The values of minimum direct gaps in this table are calculated, not measured. They come from r2SCAN+D3(BJ) runs in VASP 6.6.1 for 18 crystals that contain magnesium. Structures were relaxed beforehand with r2SCAN. Mean atomic masses are taken from the formulas.

\begin{tabular}{lrr}
\hline
crystal & minimum direct gap (eV) & mean atomic mass (u) \\
\hline
MgF2 (rutile) & 8.11 & 20.8 \\
MgBe3O4 (I-42m) & 6.70 & 14.4 \\
Mg3Zn2O5 (R-3m) & 3.64 & 28.4 \\
MgZn2O3 (P-3m1) & 2.59 & 33.8 \\
Mg2Si (antifluorite) & 2.49 & 25.6 \\
Mg3Cd2O5 (R-3m) & 2.38 & 37.8 \\
MgZnO2 (P3m1) & 2.31 & 30.4 \\
MgZnGa2In2O8 (Pm) & 2.22 & 41.9 \\
Mg3HgSe2S2 (Pmm2) & 1.84 & 61.9 \\
Mg2Zn2Te3S (Pmm2) & 1.69 & 74.3 \\
MgZn2S3 (P-3m1) & 1.66 & 41.9 \\
Mg2Cd2Te3S (Pmm2) & 1.62 & 86.0 \\
LuMgCuAs2 (P3m1) & 1.53 & 82.5 \\
MgZn2CdO4 (Pm) & 1.19 & 41.4 \\
MgZn2Se3 (P-3m1) & 0.90 & 65.3 \\
Mg2Hg2Te3S (Pmm2) & 0.77 & 108.1 \\
MgGeN2 (R3m) & 0.66 & 31.2 \\
MgPbAsP (I2\_12\_12\_1) & 0.46 & 84.4 \\
\hline
\end{tabular}

Crystals with a larger minimum direct gap mostly have a lower mean atomic mass. The tendency has exceptions. Mg2Zn2Te3S has a larger minimum direct gap than MgGeN2, at 1.69 eV against 0.66 eV. Yet its mean atomic mass is higher, at 74.3 u against 31.2 u.

The minimum direct gap ranges from 0.46 eV for MgPbAsP to 8.11 eV for MgF2. MgZn2O3 2.59 eV, MgZn2S3 1.66 eV, MgZn2Se3 0.90 eV: one element is replaced by the one below it in the same group. The minimum direct gap goes down every time.